Fermi velocity, minimum optical phonon frequency and mean nearest-neighbour distance of crystals of space group Fd-3m

For 6 crystals of space group Fd-3m, we calculated the Fermi velocity, minimum optical phonon frequency and mean nearest-neighbour distance. The calculations used PBEsol and were carried out in GPAW.

| crystal | mean Fermi velocity (×10⁵ m/s) | min. optical phonon at Γ (cm⁻¹) | mean nearest-neighbour distance (Å) |
|---|---|---|---|
| AlCu | 8.3 | 127.0 | 2.60 |
| LiZn | 10.1 | 146.7 | 2.63 |
| AlAg | 8.7 | 110.8 | 2.79 |
| AlAu | 8.1 | 69.8 | 2.80 |
| LiCd | 10.4 | 119.6 | 2.86 |
| AlCd | 12.6 | 95.4 | 2.94 |

The mean nearest-neighbour distance is largest for AlCd (2.94 Å) and smallest for AlCu (2.60 Å). Look down the table, and a pattern appears. A larger mean nearest-neighbour distance generally goes with a lower minimum optical phonon frequency.

Compare LiZn with AlCu. The mean nearest-neighbour distance is 2.63 Å for LiZn and 2.60 Å for AlCu. The minimum optical phonon frequency is 146.7 cm⁻¹ for LiZn and 127.0 cm⁻¹ for AlCu. So LiZn has the larger mean nearest-neighbour distance but the higher minimum optical phonon frequency. In AlCu 2.60 Å, AlAg 2.79 Å, AlAu 2.80 Å, a single element moves down its group. The mean nearest-neighbour distance climbs steadily along the way.